**Maximum zone-centre phonon frequency without LO shift and Debye temperature for a set of crystals of four elements**

Listed are 11 crystals of four elements together with their maximum zone-centre phonon frequency without LO shift and Debye temperature. The numbers come from calculations with PET-MAD-S 1.6+D3(BJ), run in UPET 0.3.1.

| crystal | structure | max. phonon at Γ, no LO shift (cm⁻¹) | elastic Debye temperature (K) |
|---|---|---|---|
| Al2BAsP2 | P3m1 | 664.05 | 543.64 |
| MgBeHgS3 | P3m1 | 637.84 | 265.99 |
| AlGaInP3 | P3m1 | 440.71 | 387.43 |
| AlGa2In3P6 | Cm | 424.55 | 349.08 |
| SrCa2AsN | P4/mmm | 357.31 | 419.55 |
| GaCd2CuS4 | I-42m | 334.32 | 259.75 |
| GaInAsP | Pmm2 | 325.00 | 306.70 |
| K2Ca2BrCl5 | Cmmm | 300.76 | 189.16 |
| Zn2Cd3HgSe6 | P3m1 | 235.34 | 191.67 |
| ZnCdSb3I | Cc | 198.64 | 178.43 |
| ZnCd4Te4Se | I-4m2 | 188.47 | 170.85 |

- As a rough rule in this set, the higher the maximum zone-centre phonon frequency without LO shift, the higher the Debye temperature, with some pairs breaking the pattern.
- A case that breaks the pattern is MgBeHgS3. Its maximum zone-centre phonon frequency without LO shift of 637.84 cm⁻¹ is higher than the 357.31 cm⁻¹ of SrCa2AsN, and yet its Debye temperature, at 265.99 K, is lower than the 419.55 K of SrCa2AsN.
- Of all entries, Al2BAsP2 has the highest maximum zone-centre phonon frequency without LO shift (664.05 cm⁻¹) and ZnCd4Te4Se has the lowest maximum zone-centre phonon frequency without LO shift (188.47 cm⁻¹).
- Averaged over the 3 crystals that contain zinc, the maximum zone-centre phonon frequency without LO shift is 207.48 cm⁻¹, compared with 435.57 cm⁻¹ for the rest.